### Maximum atomic spin moments computed for crystals of space group P2/m that contain oxygen

Calculated quantities: maximum atomic spin moments. Set: 8 crystals of space group P2/m that contain oxygen. Method: PBE. Program: SIESTA 5.4.2. The mean atomic mass follows from the chemical formula and is therefore not an output of the calculations.

\begin{tabular}{lrr}
\hline
crystal & max. spin moment of an atom (μB) & mean atomic mass (u) \\
\hline
TiV3O8 & 1.16 & 27.39 \\
Mn2FeO3 & 4.50 & 35.62 \\
MnNiO2 & 4.21 & 36.41 \\
Ti3TaO8 & 0.32 & 37.71 \\
TiTaV2O8 & 1.36 & 38.22 \\
NbMo3O8 & 1.88 & 42.40 \\
TiTa2VO8 & 1.99 & 49.06 \\
TiTa3O8 & 0.53 & 59.89 \\
\hline
\end{tabular}

Of all entries, Mn2FeO3 has the largest maximum atomic spin moment, 4.50 μB, and Ti3TaO8 the smallest, 0.32 μB. No clear relation between maximum atomic spin moment and mean atomic mass is seen in this table. Splitting the table into the 5 crystals that contain titanium and the remainder gives mean maximum atomic spin moments of 1.07 μB and 3.53 μB, respectively.